Band gap and lattice parameter a of crystals of space group P2_12_12_1

This table collects calculated values for 6 crystals of space group P2_12_12_1. The properties shown are band gap and lattice parameter a, and every value comes from PBE+D3(BJ) calculations in VASP 6.6.1.

```
crystal,band gap (eV),a (Å)
TeF4,3.88,5.49
SeF4,4.08,5.27
SeCl4,2.31,6.32
SeBr4,1.48,6.70
CdI2O6,3.12,5.62
SF4,4.64,4.92
```

Sorted by lattice parameter a, the crystals follow exactly the reverse sequence of the one we get when sorting by band gap. This holds for every crystal in the table. On average, the band gap is 4.20 eV for the 3 crystals that contain fluorine and 2.30 eV for all the others.